The table below lists the maximum shift of a host atom, outward shift of the neighbours and defect formation energy of 14 tellurium vacancies in crystals that contain tellurium, all of which were calculated with PET-OMAD-S in UPET.

| crystal | crystal structure | defect | max. shift of a host atom (Å) | mean outward shift of neighbours (Å) | defect formation energy (eV) |
|---|---|---|---|---|---|
| SnPb4Te3Se2 | R3m | Te vacancy (site 3 of 3), cell of 29 atoms | 0.14 | -0.023 | 1.9 |
| BiSb3Te5Se | – | Te vacancy (site 2 of 5), sheet, cell of 19 atoms | 0.15 | -0.060 | 1.1 |
| BiSbTe3 | – | Te vacancy (next to 2 Bi and 1 Sb), sheet, cell of 19 atoms | 0.16 | -0.073 | 1.3 |
| La2SbTe3 | P4/nmm | Te vacancy (site 3 of 3), cell of 23 atoms | 0.18 | 0.062 | 2.1 |
| Bi5SbTe9 | – | Te vacancy (site 7 of 9), sheet, cell of 29 atoms | 0.22 | -0.103 | 1.3 |
| GaSb3Te4Se2 | – | Te vacancy (site 1 of 4), sheet, cell of 19 atoms | 0.33 | 0.220 | 1.0 |
| AgInTe2 | R3m | Te vacancy (next to 1 Ag and 3 In), cell of 27 atoms | 0.64 | -0.336 | 2.1 |
| Zn4TeSeS2 | P3m1 | Te vacancy (site 1 of 2), cell of 47 atoms | 0.70 | -0.396 | 1.9 |
| ZnCd4Te5 | R3m | Te vacancy (site 1 of 5), cell of 29 atoms | 0.84 | -0.444 | 2.4 |
| Zn2HgTe2Se | I-4m2 | Te vacancy, cell of 29 atoms | 0.96 | -0.250 | 1.4 |
| Mg4TeSe3 | P3m1 | Te vacancy, cell of 31 atoms | 1.00 | -0.057 | 2.8 |
| ZnTe | wurtzite | Te vacancy, cell of 35 atoms | 1.05 | -0.138 | 2.3 |
| Hg3Te2Se | P3m1 | Te vacancy (site 1 of 2), cell of 23 atoms | 1.13 | -0.496 | 1.6 |
| Ge2TeS | Cm | Te vacancy (site 2 of 2), cell of 31 atoms | 3.33 | -0.725 | 1.3 |

Of all the entries, the Te vacancy in Ge2TeS shows the largest maximum shift of a host atom, namely 3.33 Å, and the Te vacancy in SnPb4Te3Se2 the smallest, namely 0.14 Å. On the whole, crystals with a larger outward shift of the neighbours tend to have a smaller maximum shift of a host atom, although the trend is not without exceptions. The comparison between the Te vacancy in GaSb3Te4Se2 and the Te vacancy in BiSb3Te5Se runs the other way. Although the outward shift of the neighbours of the Te vacancy in GaSb3Te4Se2 is larger, at 0.220 Å against -0.060 Å, its maximum shift of a host atom is larger, at 0.33 Å against 0.15 Å. The 5 crystals that contain antimony have a mean maximum shift of a host atom of 0.21 Å, against 1.09 Å for the remaining ones.

All defects considered here are neutral, with energies given for atoms exchanged with the pure elements.